This table holds calculated band gaps for 9 crystals of three elements. The method is PBE+D3, and the program is CP2K 2026.2. Before these calculations, each structure was relaxed with LDA. Mean atomic masses are fixed by the formulas and need no calculation.

```
crystal,structure,mean atomic mass (u),band gap (eV)
Li6MgCl8,Fm-3m,23.30,6.4
BaCO3,Pnma,39.47,4.4
LaAlO3,R-3c,42.78,3.9
GaInO3,R32,46.51,1.9
Zn4SeS3,P3m1,54.58,1.8
Ag3AuS2,R32,97.45,1.1
Zn2CdTe3,P3m1,104.33,1.0
CuAsS,Pnma,56.84,0.0
ZnHgSe2,P3m1,105.98,0.0
```

By and large, the crystals with the higher mean atomic mass are those with the smaller band gap. Compare Zn2CdTe3 with CuAsS. With 104.33 u, Zn2CdTe3 has the higher mean atomic mass (against 56.84 u), yet its band gap of 1.0 eV is larger than the 0.0 eV of CuAsS.